### Crystals that contain thallium, with minimum direct gaps

Listed: minimum direct gaps of 6 crystals that contain thallium, computed with LDA in GPAW. Prior to these calculations, all structures had been relaxed with r2SCAN+rVV10. The mean atomic mass is not a calculated result. It follows from the formula.

```
crystal            mean atomic mass (u)  minimum direct gap (eV)
NbTl3P2Cl2 (Fmm2)                   105                      1.0
TlF (Pbcm)                          112                      2.8
TlCl (Cmcm)                         120                      2.1
TlI (zinc blende)                   166                      2.6
TlI (rock salt)                     166                      1.9
TlI (CsCl type)                     166                      1.8
```

The minimum direct gap and the mean atomic mass appear unrelated here. TlF has the largest minimum direct gap in the table, at 2.8 eV. NbTl3P2Cl2 has the smallest, at 1.0 eV.